Crystals of space group P3m1 compared by minimum direct gap, effective hole mass and effective electron mass

For 14 crystals of space group P3m1, the minimum direct gap, effective hole mass and effective electron mass were calculated with LDA using FLEUR MaX-R8.1, and the results are collected below. Before these calculations, all structures had been relaxed with PBE. Keep in mind that the mean atomic mass comes straight from the formula, not from the calculations.

```
crystal     minimum direct gap (eV)  hole mass (mₑ)  mean atomic mass (u)  electron mass (mₑ)
Zn3HgS4                        0.57            0.33                    66               0.099
MgCd2TeSe2                     0.43            0.21                    89               0.063
HfSiC2                         0.89            0.80                    58               0.586
Mg3HgS4                        1.07            0.43                    50               0.178
Mg2PI                          1.92            0.39                    52               0.340
Pb3SeS2                        1.19            0.60                   127               0.413
LiYSeO                         1.58            0.58                    48               0.822
InBN2                          0.80            0.38                    38               0.176
LiYSO                          2.34            0.81                    36               0.805
Li3LaAsP                       0.84            0.46                    44               0.286
Mg3Te2Se                       1.61            0.43                    68               0.176
Li3LaSbP                       0.95            0.31                    52               0.362
MgZnSe2                        1.31            0.31                    62               0.113
HgPbS2                         0.63            0.69                   118               0.155
```

Crystals with a larger effective electron mass mostly have a larger effective hole mass as well. Li3LaSbP does not fit this tendency. Its effective electron mass is larger than that of HgPbS2 (0.362 mₑ against 0.155 mₑ), yet its effective hole mass is smaller (0.31 mₑ against 0.69 mₑ). LiYSeO has the largest effective electron mass in the table, at 0.822 mₑ, and MgCd2TeSe2 the smallest, at 0.063 mₑ. Averaged over the 4 crystals that contain lithium, the effective electron mass is 0.569 mₑ. For the rest it is 0.230 mₑ.